**Elastic constant C11, bulk modulus, elastic constant C13 and transverse speed of sound of crystals that contain cobalt**

The table below lists elastic constant C11, bulk modulus, elastic constant C13 and transverse speed of sound for 8 crystals that contain cobalt. All values are calculated, using EAM in LAMMPS 22 Jul 2025.

```
crystal	C11 (GPa)	bulk modulus (GPa)	C13 (GPa)	transverse speed of sound (km/s)
FeCo2Ni (R-3m)	281	164.3	92.32	2.6
CoNiPd (I4mm)	257	164.2	145.86	2.4
Co3Ni3Pt (R3m)	286	180.0	117.77	2.4
Co6NiPt (P4/mmm)	222	181.0	161.62	2.3
CoNi2Pt (R-3m)	283	182.6	124.18	2.1
CoCu2Pt (P4mm)	224	149.6	134.11	2.0
Fe2Co3Ni2Pt7 (P4mm)	325	221.9	201.22	1.9
CoPt (WC type)	336	242.0	187.80	1.9
```

Crystals with a higher elastic constant C13 mostly have a lower transverse speed of sound. It's a tendency, not a rule. It doesn't hold for every pair. CoNiPd has an elastic constant C13 of 145.86 GPa and CoNi2Pt one of 124.18 GPa. Still, the transverse speed of sound of CoNiPd (2.4 km/s) is higher than that of CoNi2Pt (2.1 km/s).